Crystals with the rock-salt structure: calculated maximum zone-centre phonon frequency without LO shift and mean nearest-neighbour distance

This table gives the maximum zone-centre phonon frequency without LO shift and mean nearest-neighbour distance for 8 crystals with the rock-salt structure. The values come from calculations with optB88-vdW, done in SIESTA 5.4.2.

```
crystal	max. phonon at Γ, no LO shift (cm⁻¹)	mean nearest-neighbour distance (Å)
TaC	534	2.241
NbC	518	2.249
TiC	508	2.172
HfC	421	2.325
ZrC	421	2.359
KCl	152	3.124
PbS	77	3.017
PbTe	31	3.295
```

The mean nearest-neighbour distance and the maximum zone-centre phonon frequency without LO shift tend to move in opposite directions. Where the mean nearest-neighbour distance is larger, the maximum zone-centre phonon frequency without LO shift is mostly lower. TaC and TiC go against this tendency. The mean nearest-neighbour distance of TaC is larger, 2.241 Å against 2.172 Å. Yet its maximum zone-centre phonon frequency without LO shift is higher, 534 cm⁻¹ against 508 cm⁻¹. Along TiC 2.172 Å, ZrC 2.359 Å, HfC 2.325 Å, one element is replaced by the next one down its group. The mean nearest-neighbour distance follows no steady direction.